Listed below are 9 crystals that contain niobium together with their densities of states near the Fermi level, as calculated in Quantum ESPRESSO at the AM05 level. The geometries used here come from an earlier relaxation with PBEsol. We include the mean atomic mass for comparison, but it is derived from the formula rather than from the calculations.

| crystal | structure | mean atomic mass (u) | DOS within 0.2 eV of the Fermi level (states/eV per atom) |
|---|---|---|---|
| NbO2 | fluorite | 42 | 1.1 |
| TiNbCN | P3m1 | 42 | 0.7 |
| NbVC2 | P4/mmm | 42 | 0.5 |
| ZrNbPb2O6 | P4/mmm | 69 | 0.4 |
| HfTi2NbN4 | P2/m | 53 | 0.4 |
| HfTaNb2N4 | R-3m | 75 | 0.4 |
| SrNbO3 | Imma | 46 | 0.2 |
| TaNbN2 | P-3m1 | 75 | 0.2 |
| KNaNb2Se6 | Pmm2 | 72 | 0.1 |

The highest density of states near the Fermi level in the table belongs to NbO2, at 1.1 states/eV per atom, and the lowest to KNaNb2Se6, at 0.1 states/eV per atom. As a general trend, a crystal with a higher density of states near the Fermi level tends to have a lower mean atomic mass. The trend does not hold for HfTaNb2N4 and SrNbO3. Although the density of states near the Fermi level of HfTaNb2N4 is higher (0.4 states/eV per atom against 0.2 states/eV per atom), its mean atomic mass of 75 u is higher than the 46 u of SrNbO3.